## Results for point defects in crystals that contain aluminium: change in volume per atom, density of states near the Fermi level and distance to the site's neighbours

The table lists the change in volume per atom, density of states near the Fermi level and distance to the site's neighbours of 12 point defects in crystals that contain aluminium, calculated with r2SCAN in the unnamed plane-wave code.

```
crystal,crystal structure,defect,change in volume (%),DOS within 0.4 eV of the Fermi level (states/eV per atom),mean distance to neighbours (Å)
La3AlO,Pm-3m,"S-doped, cell of 40 atoms",3.6,0.671,2.70
AlRu,CsCl type,"Pb-doped, cell of 32 atoms",2.6,0.587,2.79
Al3NiCuPt,R3m,14.3% Pb,2.1,0.473,2.73
Ti4Al3Ga,Pmmm,"Zr-doped, cell of 32 atoms",1.3,0.747,2.88
AlNi,CsCl type,3.12% Hf,1.2,0.427,2.55
AlPt,P2_13,12.5% Mn,1.2,0.215,2.72
AlPd,CsCl type,"Ge-doped, cell of 32 atoms",0.4,0.322,2.66
Al3Ir,P6_3/mmc,5.56% Pt,0.1,0.200,2.69
ThAl8Pd4,I4/mmm,25% Zn,0.1,0.283,2.71
AlGa8Ni6,R-3,"Ge-doped, cell of 30 atoms",0.0,0.262,2.39
Sr3NbAl2O9,P-3m1,11.1% La,0.0,0.308,2.70
TiAl6W,P4/mmm,"Fe-doped, cell of 32 atoms",-0.4,0.228,2.76
```

Of all entries, the change in volume per atom was largest for S-doped La3AlO (3.6 %) and smallest for Fe-doped TiAl6W (−0.4 %). On the whole, the change in volume per atom rose with the density of states near the Fermi level, though not in every case. Sr3NbAl2O9 with 11.1% La and AlPt with 12.5% Mn went against this. Sr3NbAl2O9 with 11.1% La had the higher density of states near the Fermi level, 0.308 states/eV per atom against 0.215 states/eV per atom, but its change in volume per atom, 0.0 %, was smaller than the 1.2 % of AlPt with 12.5% Mn.